For 18 crystals of space group R-3m that contain oxygen, we compute the mean nearest-neighbour distance and density with CHGNet 0.3.0, using the chgnet package, and collect the results in the table below. The mean atomic mass does not come from the calculations. It follows directly from the chemical formula.

```
crystal	mean nearest-neighbour distance (Å)	mean atomic mass (u)	density (g/cm³)
CoCu3Pt4O8	1.96	72.37	10.641
HfSnO4	2.20	60.20	8.994
HfGeO4	2.13	52.52	8.549
ZrHfO4	2.20	55.62	8.302
CdNiO2	2.21	50.78	7.337
Zr3HfO8	2.21	48.35	7.129
GaAgO2	2.05	52.40	6.930
InAgO2	2.13	63.67	6.828
NiO	2.11	37.35	6.579
AlAgO2	2.11	41.71	6.352
NaRhO2	2.17	39.47	5.861
RbLaO2	2.62	64.09	5.232
Li4Co3RuO8	2.01	27.10	5.225
NaCoO2	2.06	28.48	4.825
Mg5Zn2O7	2.13	26.02	4.412
NaAlO2	2.06	20.49	3.487
NaScO2	2.22	24.99	3.474
CaMgO2	2.25	24.10	3.382
```

The density and the mean atomic mass mostly rise together: a higher density usually comes with a higher mean atomic mass. CdNiO2 does not follow this trend. Its density is higher than that of RbLaO2 (7.337 g/cm³ against 5.232 g/cm³), but its mean atomic mass is lower (50.78 u against 64.09 u). The volume per atom explains the result. It is 20.34 Å³ for RbLaO2 and 11.49 Å³ for CdNiO2. Density is mean atomic mass divided by this volume, so the roomier structure of RbLaO2 makes it the less dense crystal despite its heavier atoms. The same happens with HfGeO4 and InAgO2. HfGeO4 has the higher density, at 8.549 g/cm³ compared with 6.828 g/cm³ for InAgO2, but its mean atomic mass is lower, at 52.52 u against 63.67 u. In InAgO2 the atoms are heavier than in HfGeO4, but they also have more room, at 15.49 Å³ per atom against 10.20 Å³. Density is mean atomic mass divided by volume per atom, so the larger volume makes InAgO2 the less dense of the two. The highest density we find is that of CoCu3Pt4O8, 10.641 g/cm³, and the lowest density is that of CaMgO2, 3.382 g/cm³. RbLaO2 and Li4Co3RuO8 have nearly the same density (5.232 g/cm³ and 5.225 g/cm³), but their mean atomic masses differ clearly (64.09 u and 27.10 u).